**Table of band gap and ionisation energy for films that contain zirconium**

The band gap and ionisation energy of 10 films that contain zirconium were obtained from PBE calculations run in CP2K, and the results are tabulated here. The crystal structures had been relaxed with PBEsol before these calculations.

| crystal | crystal structure | film | band gap (eV) | ionisation energy (eV) |
|---|---|---|---|---|
| Li2ZrN2(10-11) | P-3m1 | 7.5 Å | 1.03 | 3.445 |
| Zr4As4C(100) | I4/mmm | 9.3 Å | 0.26 | 4.474 |
| ZrO2(100) | P4_2/nmc | 5.4 Å | 2.63 | 4.796 |
| ZrHfSe4(100) | I-4m2 | 10.5 Å | 0.48 | 5.835 |
| Zr5Se2O8(101) | – | 15 Å, Se at the surface | 1.34 | 5.957 |
| ZrHfO4(010) | Pmmn | 3.6 Å | 3.74 | 6.347 |
| ZrTiS4(010) | P2_1/m | 3.7 Å | 1.38 | 6.427 |
| ZrTiO4(100) | C2/m | 18.2 Å | 3.30 | 7.083 |
| Zr5Ti5S2O18(100) | – | 10 Å, S at the surface | 2.34 | 7.299 |
| ZrGeO4(001) | I4_1/a | 5.3 Å | 3.68 | 7.377 |

No crystal in the table had a band gap above that of ZrHfO4(010), which was 3.74 eV, or below that of Zr4As4C(100), which was 0.26 eV. The band gap tended to follow the ionisation energy. Crystals whose ionisation energy was higher generally showed a larger band gap. One counterexample was Zr5Ti5S2O18(100), whose ionisation energy of 7.299 eV was higher than that of ZrHfO4(010), at 6.347 eV. Its band gap, 2.34 eV, was nevertheless smaller than the 3.74 eV found for ZrHfO4(010). Another exception concerned Zr5Se2O8(101) and ZrO2(100). Although Zr5Se2O8(101) had the higher ionisation energy, at 5.957 eV against 4.796 eV, its band gap was smaller, at 1.34 eV against 2.63 eV for ZrO2(100). The 6 crystals that contain oxygen had a mean band gap of 2.84 eV, the others one of 0.79 eV.